**Table of defect formation energy and maximum shift of a host atom for point defects in crystals that contain sodium**

For 15 point defects in crystals that contain sodium, the defect formation energy and maximum shift of a host atom were calculated at the MACE-MPA-0 level using MACE. The results are collected in the following table.

```
crystal,crystal structure,defect,defect formation energy (eV),max. shift of a host atom (Å)
Na2CaOF2,P4/mmm,"Ca vacancy, cell of 23 atoms",8.32,0.7
Na4SnO3,Cc,"O vacancy (site 2 of 3), cell of 31 atoms",4.04,0.3
NaLiTa2O6,R3,"Ta-on-Li antisite, cell of 40 atoms",3.71,0.3
Na2SeO3,P321,"Na vacancy (site 1 of 3), cell of 35 atoms",2.31,0.5
NaLiPt4,F-43m,"Na vacancy, cell of 23 atoms",1.99,0.6
Na3Bi,Fm-3m,"Bi vacancy, cell of 31 atoms",1.94,0.2
Na2Te,antifluorite,"Na interstitial, cell of 25 atoms",1.47,0.1
Na2PtO2,Immm,"Na vacancy, −1.2% biaxial strain in the (001) plane, cell of 34 atoms",1.38,0.2
NaBeSb,P6_3/mmc,"Sb-on-Be antisite, −1.6% biaxial strain in the (0001) plane, cell of 24 atoms",1.34,0.4
NaSnP,P6_3mc,"Na vacancy, cell of 23 atoms",1.14,0.0
KNaTe,Pnma,"K interstitial, cell of 25 atoms",0.79,0.7
NaMnAs,P4/nmm,"Na vacancy, cell of 23 atoms",0.79,0.1
NaCuO,I4/mmm,"Cu vacancy, cell of 35 atoms",0.69,0.2
NaS,P-62m,"Na vacancy (site 2 of 2), cell of 35 atoms",0.33,0.2
Na2Be3S4,P-6m2,"O interstitial, cell of 28 atoms",-2.64,1.1
```

The defect formation energy and the maximum shift of a host atom show no clear relation in this table. The defect energies are for neutral defects, with atoms exchanged with the pure elements.